Density and mean nearest-neighbour distance for crystals of space group Cm

We calculated the density and mean nearest-neighbour distance of 7 crystals of space group Cm with revPBE+D3(BJ), using CP2K, and the results are listed below. The mean atomic mass column is not computed by the method. It is fixed by the formula of each crystal.

| crystal | density (g/cm³) | mean nearest-neighbour distance (Å) | mean atomic mass (u) |
|---|---|---|---|
| GaIn2BiSb2 | 6.207 | 2.7288 | 125.3 |
| BiSb3Te5S | 6.988 | 2.9707 | 124.4 |
| BiSb3Te3Se2S | 6.720 | 2.8697 | 114.7 |
| GaIn2Sb2As | 5.630 | 2.5911 | 103.0 |
| In6Te2C3S | 5.994 | 2.3421 | 84.4 |
| Ga2SbP | 5.072 | 2.4345 | 73.0 |
| GeSnSe2S2 | 5.307 | 2.5233 | 68.9 |

The highest density in the table belongs to BiSb3Te5S (6.988 g/cm³). The lowest density belongs to Ga2SbP (5.072 g/cm³). Crystals with a higher mean atomic mass tend to have a higher density as well, though not in every case. The tendency does not hold for GaIn2BiSb2 and BiSb3Te5S. The mean atomic mass of GaIn2BiSb2 is 125.3 u and that of BiSb3Te5S is 124.4 u, but the density of GaIn2BiSb2 (6.207 g/cm³) is lower than that of BiSb3Te5S (6.988 g/cm³). For GaIn2BiSb2 the larger volume per atom decides the comparison. At 33.5 Å³ against 29.6 Å³ for BiSb3Te5S, it ends up less dense than BiSb3Te5S despite its heavier atoms.